# Calculated volume per atom and bulk modulus of crystals of four elements

Using the unnamed code with PBEsol, we calculated the volume per atom and bulk modulus of 10 crystals of four elements. The table summarizes the values. Whether all of these crystals can be made is not something these calculations can tell. Some of them are known only on paper.

```
crystal      structure  volume per atom (Å³)  bulk modulus (GPa)
SrCaNb2O6        Fm-3m                12.803              191.24
VMoSiGe3            Cm                14.148              172.64
Mg2Bi3SbO12       Cmm2                12.448              141.55
Ba2TiSnO6         Amm2                13.425              135.41
Si2GeSnC2        I-4m2                15.304              126.35
HfZn3AlGa2        C2/m                17.467               88.85
AlGa5As2P4          Cm                20.966               79.87
LiCdAuSn         F-43m                18.756               73.13
GaInAg2S4          I-4                22.376               67.57
Ca3Ag3Bi2P         P-6                23.214               60.15
```

The largest volume per atom in the table belongs to Ca3Ag3Bi2P (23.214 Å³), and the smallest belongs to Mg2Bi3SbO12 (12.448 Å³). The bulk modulus and the volume per atom mostly move in opposite directions. A crystal with a higher bulk modulus usually has a smaller volume per atom. One exception: SrCaNb2O6 has a higher bulk modulus than Mg2Bi3SbO12 (191.24 GPa against 141.55 GPa), while the volume per atom of SrCaNb2O6 is larger (12.803 Å³ against 12.448 Å³). The 3 crystals that contain oxygen have a mean volume per atom of 12.892 Å³. For the others, the mean is 18.890 Å³.